Here are 9 point defects in crystals that contain tin, and for each one we've got the maximum gap near the Fermi level and distance to the site's neighbours, computed with PBE using VASP 6.6.1.

\begin{tabular}{lrrrr}
\hline
crystal & crystal structure & defect & max. gap near the Fermi level (eV) & mean distance to neighbours (Å) \\
\hline
CaSnB2O6 & R-3 & Sb-doped, cell of 40 atoms & 2.04 & 2.16 \\
Sn3SeS5 & – & 20\% I, sheet & 1.22 & 3.12 \\
Ba2TiSnO6 & P4mm & Cl-doped, cell of 40 atoms & 1.64 & 2.48 \\
SnSiO4 & Cmmm & 12.5\% Ga & 1.74 & 2.01 \\
Ba2SnS4 & P2\_1/c & Se-doped, cell of 28 atoms & 1.90 & 2.56 \\
TiNiSn & I-4m2 & Ir-doped, +0.75\% biaxial strain in the (001) plane, cell of 24 atoms & 0.29 & 2.64 \\
CaLa2SnO6 & R-3 & In-doped, cell of 40 atoms & 3.83 & 2.18 \\
SnPbTeS & R3m & Bi-doped, cell of 28 atoms & 0.22 & 3.18 \\
Zr3Sn3N8 & R-3m & O-doped, cell of 28 atoms & 1.43 & 2.26 \\
\hline
\end{tabular}

The largest maximum gap near the Fermi level in the table belongs to In-doped CaLa2SnO6, at 3.83 eV, and the smallest to Bi-doped SnPbTeS, at 0.22 eV. Distance to the site's neighbours and maximum gap near the Fermi level mostly pull in opposite directions in this table. Se-doped Ba2SnS4 and O-doped Zr3Sn3N8 don't follow the trend. The distance to the site's neighbours of Se-doped Ba2SnS4 is 2.56 Å, that of O-doped Zr3Sn3N8 2.26 Å, yet Se-doped Ba2SnS4 has the larger maximum gap near the Fermi level: 1.90 eV against 1.43 eV. In-doped CaLa2SnO6 and SnSiO4 with 12.5% Ga don't follow it either: In-doped CaLa2SnO6 has the larger distance to the site's neighbours, 2.18 Å to 2.01 Å for SnSiO4 with 12.5% Ga, but a maximum gap near the Fermi level of 3.83 eV, which is larger than the 1.74 eV of SnSiO4 with 12.5% Ga. Sb-doped CaSnB2O6 and In-doped CaLa2SnO6 have nearly the same distance to the site's neighbours, 2.16 Å and 2.18 Å, but their maximum gap near the Fermi level differs clearly: 2.04 eV against 3.83 eV. Of the crystals listed, 4 contain oxygen. Their maximum gap near the Fermi level averages 2.31 eV, against 1.01 eV for the remaining ones.